## Calculated volume per atom and density of crystals that contain carbon

The following values of the volume per atom and density refer to 12 crystals that contain carbon and were obtained from GFN1-xTB calculations performed with tblite 0.8.0. Unlike the other columns, the mean atomic mass is obtained from the formula alone and not from the calculations.

| crystal | structure | mean atomic mass (u) | volume per atom (Å³) | density (g/cm³) |
|---|---|---|---|---|
| V5CN4 | R-3m | 32 | 8.401 | 6.380 |
| HfTi3C2N2 | Pmm2 | 47 | 9.918 | 7.830 |
| Ti7SiC8 | P3m1 | 29 | 11.306 | 4.216 |
| TiSi3C4 | P-4m2 | 23 | 11.317 | 3.304 |
| Ge2C3 | R3m | 36 | 11.385 | 5.288 |
| Si3GeC4 | P-43m | 26 | 11.505 | 3.697 |
| Si4GeSnC6 | Cm | 31 | 11.696 | 4.446 |
| NbSi4C5 | R3m | 27 | 11.777 | 3.741 |
| Si4PbC5 | P3m1 | 38 | 12.320 | 5.116 |
| Si3GePbC5 | R3m | 42 | 12.508 | 5.631 |
| SiC | P6_3/mmc | 20 | 15.477 | 2.151 |
| SiGe5C2 | P-42m | 52 | 18.099 | 4.762 |

The density ranges from 2.151 g/cm³ for SiC to 7.830 g/cm³ for HfTi3C2N2. For most pairs of crystals in the table, the one with the higher density also has the higher mean atomic mass. An exception is V5CN4 compared with SiGe5C2: its density is higher, 6.380 g/cm³ against 4.762 g/cm³, yet its mean atomic mass, 32 u, is lower than the 52 u of SiGe5C2. Although its atoms are heavier, SiGe5C2 is the less dense of the two, because they take up more room: a volume per atom of 18.099 Å³ against 8.401 Å³ for V5CN4.